Crystals that contain oxygen: formation energy and elastic constant C13

This table holds calculated values of the formation energy and elastic constant C13 for 11 crystals that contain oxygen. All calculations used rev-vdW-DF2 and were run in VASP.

| crystal | structure | formation energy (eV/atom) | C13 (GPa) |
|---|---|---|---|
| Mg3H4O5 | P-3m1 | -2.0292 | 9.8 |
| AgPO3 | R3m | -1.3248 | 7.7 |
| LiInO2 | P4/mmm | -1.5165 | 20.4 |
| LiPO3 | R3m | -2.0836 | -11.3 |
| NiO | P4/nmm | -0.6368 | 42.1 |
| PtTeO | P3m1 | -0.3349 | 80.3 |
| MnH2O2 | P-3m1 | -1.1534 | 21.4 |
| AlBCO | P3m1 | -1.2249 | 14.6 |
| NiH2O2 | P-3m1 | -0.9014 | 28.9 |
| GePbO2 | P4mm | -1.2265 | 17.5 |
| ZrMo2O8 | P-3m1 | -2.5260 | 21.1 |

At the top of the range in elastic constant C13 sits PtTeO with 80.3 GPa, and at the bottom LiPO3 with -11.3 GPa. The formation energy and the elastic constant C13 broadly follow each other in this table: where one is higher, the other is mostly higher. Compare AgPO3 and ZrMo2O8: AgPO3 has a higher formation energy, -1.3248 eV/atom against -2.5260 eV/atom, and still its elastic constant C13 of 7.7 GPa is lower than the 21.1 GPa of ZrMo2O8.